The following values of substitution energy and gap between filled and empty levels were computed for 17 selenium-doped crystals. All calculations were performed with r2SCAN+D3(BJ) in VASP 6.6.1.

| crystal | crystal structure | defect | substitution energy (eV) | gap between filled and empty levels (eV) |
|---|---|---|---|---|
| GeBiTe3 | P-31m | Se-doped, cell of 30 atoms | −0.28 | 0.7 |
| Bi2Te3 | R-3m | Se-doped, cell of 35 atoms | −0.27 | 0.7 |
| InSbTe2S | R3m | Se-doped, cell of 35 atoms | −0.19 | 0.5 |
| InSbS | C2/m | Se-doped, cell of 36 atoms | 0.15 | 1.2 |
| Sb2S3 | Pnma | Se-doped, cell of 40 atoms | 0.16 | 1.5 |
| GeS2 | P4_2/nmc | Se-doped, cell of 24 atoms | 0.31 | 1.2 |
| Mo4Te3S5 | P3m1 | Se-doped, cell of 48 atoms | 0.31 | 0.0 |
| TiS2 | CdI2 type | Se-doped, cell of 27 atoms | 0.42 | 0.1 |
| WMo3S8 | Pmm2 | Se-doped, cell of 24 atoms | 0.47 | 1.0 |
| ZrHfS4 | P-3m1 | Se-doped, cell of 24 atoms | 0.50 | 1.1 |
| WS2 | P6_3/mmc | Se-doped, cell of 24 atoms | 0.57 | 1.1 |
| SiS2 | CdI2 type | Se-doped, cell of 54 atoms | 0.58 | 1.6 |
| SbI3Cl8 | P-1 | Se-doped, cell of 36 atoms | 1.39 | 0.7 |
| SbSI | Pnma | Se-doped, cell of 24 atoms | 1.64 | 0.2 |
| ZrI2Cl2 | P2/c | Se-doped, cell of 30 atoms | 2.44 | 0.7 |
| BeCl2 | Ibam | Se-doped, cell of 30 atoms | 2.91 | 1.6 |
| ZrCl4 | P2/c | Se-doped, cell of 30 atoms | 2.93 | 0.8 |

A mean gap between filled and empty levels of 0.5 eV is obtained for the 4 crystals that contain tellurium, and one of 1.0 eV for the rest. The gap between filled and empty levels and the substitution energy appear to vary independently of each other in this set.